For 8 point defects in crystals that contain selenium, the distance to the site's neighbours and change in volume per atom were calculated with PBE+D3(BJ) using GPAW 26.7.0. The results are tabulated below.

\begin{tabular}{lrrrr}
\hline
crystal & crystal structure & defect & mean distance to neighbours (Å) & change in volume (\%) \\
\hline
ScNbSe2S2 & P3m1 & Bi-doped, cell of 24 atoms & 2.693 & 3.7 \\
Hf4TeSe6S & Pm & Br-doped, cell of 24 atoms & 2.788 & 0.1 \\
Ga4TeSe2S & P3m1 & In-doped, cell of 32 atoms & 2.707 & 1.0 \\
HfSnSe2S2 & P3m1 & 25\% Sb & 3.032 & 1.2 \\
BiSeI & Pnma & 12.5\% As & 2.814 & -0.5 \\
Ge5Se3S7 & P3m1 & 14.3\% Cl & 2.650 & 2.0 \\
MoTeSe & P-6m2 & W-doped, cell of 24 atoms & 2.700 & 0.1 \\
Al2SeS & P-6m2 & 25\% P & 2.257 & -1.1 \\
\hline
\end{tabular}

The distance to the site's neighbours and the change in volume per atom did not follow each other in any clear way here. Bi-doped ScNbSe2S2 and W-doped MoTeSe had nearly the same distance to the site's neighbours (2.693 Å and 2.700 Å) but clearly different values of change in volume per atom (3.7 % and 0.1 %).